# Computed density and volume per atom of crystals of three elements

For 10 crystals of three elements, the density and volume per atom given here were obtained from calculations with revPBE+D3(BJ), performed in the unnamed plane-wave code. The mean atomic mass given in the table is not a result of the calculations. It follows directly from the chemical formula.

| crystal | mean atomic mass (u) | density (g/cm³) | volume per atom (Å³) |
|---|---|---|---|
| GaIr3Si2 (P6/mmm) | 117.1 | 12.48 | 15.58 |
| Pd3PbC (Pm-3m) | 107.7 | 11.94 | 14.98 |
| NaFeO2 (R-3m) | 27.7 | 4.29 | 10.73 |
| Sr3SnO (Pm-3m) | 79.5 | 4.95 | 26.66 |
| HfSiO4 (I4_1/amd) | 45.1 | 6.86 | 10.92 |
| BaTiO3 (P4mm) | 46.6 | 5.99 | 12.94 |
| CsSnI3 (cubic perovskite) | 126.5 | 4.43 | 47.37 |
| CrPdO2 (R-3m) | 47.6 | 7.03 | 11.25 |
| BaTiO3 (cubic perovskite) | 46.6 | 6.08 | 12.74 |
| PbTiO3 (cubic perovskite) | 60.6 | 8.23 | 12.23 |

In general, the mean atomic mass tends to be higher where the volume per atom is larger. A counterexample is provided by BaTiO3 (P4mm) and PbTiO3. With a volume per atom of 12.94 Å³, BaTiO3 (P4mm) exceeds the 12.23 Å³ of PbTiO3 in this respect, yet its mean atomic mass is lower: 46.6 u, as opposed to 60.6 u for PbTiO3. The volume per atom ranges from 10.73 Å³ for NaFeO2 to 47.37 Å³ for CsSnI3.